Calculated with r2SCAN in VASP 6.6.1: outward shift of the neighbours, density of states near the Fermi level and defect formation energy for 21 carbon vacancies.

```
crystal     crystal structure                                                     defect  mean outward shift of neighbours (Å)  DOS within 0.4 eV of the Fermi level (states/eV per atom)  defect formation energy (eV)
Zr2HfAlC4                Pmmm  C vacancy (next to 2 Al, 2 Hf and 2 Zr), cell of 31 atoms                                  0.17                                                      0.209                         -1.22
ZrHfAl4C5                 R3m                  C vacancy (site 1 of 5), cell of 32 atoms                                  0.15                                                      0.119                          1.38
HfTiCN                  I-4m2        C vacancy (next to 2 Hf and 4 Ti), cell of 31 atoms                                  0.11                                                      0.296                          1.43
TiVC2                    R-3m                                C vacancy, cell of 27 atoms                                  0.10                                                      0.359                          0.23
HfTiC2                   R-3m                                C vacancy, cell of 27 atoms                                  0.10                                                      0.175                          1.26
TiNbC2                   R-3m                                C vacancy, cell of 27 atoms                                  0.10                                                      0.277                          0.55
ZrTa2C3                 P-3m1                  C vacancy (site 3 of 4), cell of 35 atoms                                  0.08                                                      0.286                          1.34
ZrHf2CN2                 Imm2                                C vacancy, cell of 29 atoms                                  0.08                                                      0.265                          2.40
ScTaC2                   Pmmn        C vacancy (next to 4 Sc and 2 Ta), cell of 31 atoms                                  0.08                                                      0.187                          0.86
Zr2CS                P6_3/mmc                                C vacancy, cell of 31 atoms                                  0.08                                                      0.331                          3.47
Ta2VC3                 I4/mmm         C vacancy (next to 5 Ta and 1 V), cell of 29 atoms                                  0.08                                                      0.437                          0.71
Zr2Hf2C3N                 R3m        C vacancy (next to 3 Hf and 3 Zr), cell of 31 atoms                                  0.07                                                      0.204                          2.06
Ti8C5                    R-3m                  C vacancy (site 2 of 3), cell of 25 atoms                                  0.06                                                      0.480                         -0.24
Nb2PC                P6_3/mmc                                C vacancy, cell of 31 atoms                                  0.05                                                      0.309                          1.42
TiNbAlC                 P-6m2                                C vacancy, cell of 31 atoms                                  0.04                                                      0.439                          3.35
Ta2C                CdI2 type                                C vacancy, cell of 26 atoms                                  0.04                                                      0.357                          1.17
Si7C                    P-4m2                                C vacancy, cell of 31 atoms                                  0.03                                                      0.074                          0.98
TaMo2Si2C5               P3m1                  C vacancy (site 2 of 5), cell of 39 atoms                                 -0.02                                                      0.459                          0.57
TaSiC2                    R3m        C vacancy (next to 3 Si and 1 Ta), cell of 27 atoms                                 -0.08                                                      0.327                          1.83
GaMo2C               P6_3/mmc                                C vacancy, cell of 31 atoms                                 -0.12                                                      0.494                          0.05
Si2GeC                    R3m                                C vacancy, cell of 27 atoms                                 -0.25                                                      0.161                         -0.59
```

Of all entries, the C vacancy in Zr2CS has the highest defect formation energy, 3.47 eV, and the C vacancy in Zr2HfAlC4 the lowest defect formation energy, -1.22 eV. Between density of states near the Fermi level and defect formation energy the table shows no evident link. The C vacancy in Ta2VC3 and the C vacancy in TiNbAlC differ little in density of states near the Fermi level, 0.437 states/eV per atom against 0.439 states/eV per atom, yet clearly in defect formation energy, 0.71 eV against 3.35 eV.

The defects are neutral. Their energies are for atoms exchanged with the pure elements.